This table holds calculated Debye temperature, density and mean nearest-neighbour distance for 9 crystals that contain germanium. The method is CHGNet 0.3.0, and the program is the chgnet package.

```json
[
  {"crystal": "V3GeS4O (P-6m2)", "elastic Debye temperature (K)": 375, "density (g/cm³)": 3.9, "mean nearest-neighbour distance (Å)": 2.23},
  {"crystal": "Ni3Ge (Cu3Au type)", "elastic Debye temperature (K)": 289, "density (g/cm³)": 9.1, "mean nearest-neighbour distance (Å)": 2.52},
  {"crystal": "Ti3GeS4O (P-6m2)", "elastic Debye temperature (K)": 313, "density (g/cm³)": 3.8, "mean nearest-neighbour distance (Å)": 2.22},
  {"crystal": "Si2Ge (P3m1)", "elastic Debye temperature (K)": 220, "density (g/cm³)": 3.3, "mean nearest-neighbour distance (Å)": 2.39},
  {"crystal": "ZnGeN2 (P3m1)", "elastic Debye temperature (K)": 392, "density (g/cm³)": 5.7, "mean nearest-neighbour distance (Å)": 1.89},
  {"crystal": "GeSiC2 (P-4m2)", "elastic Debye temperature (K)": 485, "density (g/cm³)": 4.6, "mean nearest-neighbour distance (Å)": 1.92},
  {"crystal": "Ge7Sn (P-43m)", "elastic Debye temperature (K)": 101, "density (g/cm³)": 5.1, "mean nearest-neighbour distance (Å)": 2.52},
  {"crystal": "GeO2 (rutile)", "elastic Debye temperature (K)": 634, "density (g/cm³)": 5.9, "mean nearest-neighbour distance (Å)": 1.90},
  {"crystal": "CoGe (CsCl type)", "elastic Debye temperature (K)": 246, "density (g/cm³)": 8.9, "mean nearest-neighbour distance (Å)": 2.51}
]
```

The Debye temperature ranges from 101 K for Ge7Sn up to 634 K for GeO2. Crystals with a higher Debye temperature mostly have a smaller mean nearest-neighbour distance.

Ni3Ge and Si2Ge go against this. Ni3Ge has the higher Debye temperature, 289 K to 220 K, while its mean nearest-neighbour distance of 2.52 Å is larger than the 2.39 Å of Si2Ge. Of the crystals here, 3 contain oxygen. The Debye temperature averages 441 K among them and 289 K among the rest.